Crystals that contain sodium: band gap and mean nearest-neighbour distance

For 10 crystals that contain sodium, the band gap and mean nearest-neighbour distance below were computed with r2SCAN using VASP 6.6.1.

| crystal | structure | band gap (eV) | mean nearest-neighbour distance (Å) |
|---|---|---|---|
| NaPt2 | cubic Laves | 0.0 | 2.808 |
| Na6ZnSb2 | C2/m | 0.0 | 3.022 |
| NaZn4As3 | P4/mmm | 0.4 | 2.627 |
| Na2LiSb | Heusler | 1.1 | 3.157 |
| Na3AgC2O6 | P-6m2 | 2.1 | 1.679 |
| NaYS2 | R-3m | 2.7 | 2.789 |
| Na6AsPO8 | P23 | 4.1 | 1.876 |
| Na2PHO4 | P2_1 | 5.7 | 1.589 |
| Na2H3CO4F | P2_1/m | 5.9 | 1.359 |
| NaScF4 | P-6 | 6.6 | 2.174 |

The mean nearest-neighbour distance is largest for Na2LiSb, at 3.157 Å, and smallest for Na2H3CO4F, at 1.359 Å. Where the band gap is larger, the mean nearest-neighbour distance tends to be smaller. The trend fails for Na2LiSb against NaPt2. With the larger band gap (1.1 eV against 0.0 eV), Na2LiSb has the larger mean nearest-neighbour distance (3.157 Å against 2.808 Å).